# Density of states near the Fermi level and substitution energy in a set of point defects in crystals that contain tantalum

The table lists the density of states near the Fermi level and substitution energy of 18 point defects in crystals that contain tantalum, calculated with r2SCAN+D3(BJ) in the unnamed plane-wave code.

```
crystal,crystal structure,defect,DOS within 0.4 eV of the Fermi level (states/eV per atom),substitution energy (eV)
Ta2Si,I4/mcm,"Mo-doped, cell of 24 atoms",0.6,0.47
TaSe2,P6_3/mmc,"Cl-doped, cell of 36 atoms",0.6,-0.67
Ta2Se3S,P3m1,"Br-doped, cell of 24 atoms",0.5,-0.62
HfTaTeSe3,Pm,"Cl-doped, cell of 24 atoms",0.4,-0.20
TaS2,R-3m,"In-doped, cell of 24 atoms",0.4,2.50
TiTaMo2S8,Pmm2,"P-doped, cell of 48 atoms",0.4,1.52
Hf2TiTaSe8,C2/m,"Te-doped, cell of 36 atoms",0.4,0.83
Hf4TaTe4S6,P-3m1,"Cl-doped, cell of 60 atoms",0.3,-1.33
Ta2W2TeS7,P3m1,"P-doped, cell of 36 atoms",0.3,2.27
TiTaCN,R3m,"Bi-doped, cell of 52 atoms",0.3,9.00
HfTaNbC3,I4mm,"Sn-doped, cell of 30 atoms",0.3,5.30
Hf2TaSnS8,P3m1,"La-doped, cell of 48 atoms",0.3,1.87
TaMoSe2S2,P-6m2,"Cl-doped, cell of 24 atoms",0.3,-0.64
HfTa2C3,I4/mmm,"O-doped, cell of 30 atoms",0.3,-3.35
Ta2Sn3Se10,C2/m,"Bi-doped, cell of 30 atoms",0.2,0.70
TaSn2Se4S2,P3m1,"N-doped, cell of 36 atoms",0.2,0.69
TaPt3Se4S4,P3m1,"Te-doped, cell of 36 atoms",0.2,1.15
TaAl4Ir5,P4/mmm,"Nb-doped, cell of 40 atoms",0.2,0.04
```

For these crystals, knowing the substitution energy says little about the density of states near the Fermi level.